### Computed mean nearest-neighbour distance, band gap, density and formation energy for crystals that contain sulfur

Listed below are 17 crystals that contain sulfur together with their mean nearest-neighbour distance, band gap, density and formation energy, as calculated with PBEsol using GPAW 26.7.0.

```
crystal,mean nearest-neighbour distance (Å),band gap (eV),density (g/cm³),formation energy (eV/atom)
MoSnS5 (Pmn2_1),2.251,0.000,3.31,-0.166
LiCuBi2S6 (R3),2.446,0.000,5.36,-0.206
Pb6Te3SeS2 (P31m),2.911,0.911,6.49,-0.264
Ga2In6Te6SeS (P1),2.875,0.000,6.69,-0.296
In4Te2SeS (Fmm2),2.822,0.000,6.09,-0.314
Sn2SeS (P3m1),2.754,0.000,5.52,-0.388
GaTlCu2S4 (I-4),2.318,0.000,5.46,-0.434
Zn2HgS3 (I2_12_12_1),2.392,0.322,6.25,-0.473
Sn4Se3S (Imma),2.912,0.000,6.06,-0.488
RbBS3 (P2_1/c),2.200,2.214,2.78,-0.769
LiVCu2S4 (P-42m),2.245,0.934,3.09,-0.785
ZrSnTeSeS2 (Cc),2.608,0.000,5.19,-0.798
NaGaS2 (I4/mcm),2.503,2.479,3.31,-0.949
Sc2Cu2SeS3 (C2),2.343,1.100,3.86,-1.123
Mg2PbS3 (P-3m1),2.667,1.149,4.86,-1.137
Mg2SeS (R3m),2.478,2.607,2.73,-1.309
BaSeS (Cc),2.581,0.902,4.53,-1.418
```

For most pairs of crystals, the one with the higher formation energy has the smaller band gap. The trend does not hold for Pb6Te3SeS2 and ZrSnTeSeS2. Although the formation energy of Pb6Te3SeS2 is higher, at -0.264 eV/atom compared with -0.798 eV/atom, its band gap is larger: 0.911 eV against 0.000 eV. With -0.166 eV/atom, the formation energy of MoSnS5 is the highest in the table. That of BaSeS, -1.418 eV/atom, is the lowest. Band gaps calculated with PBEsol are usually smaller than measured ones.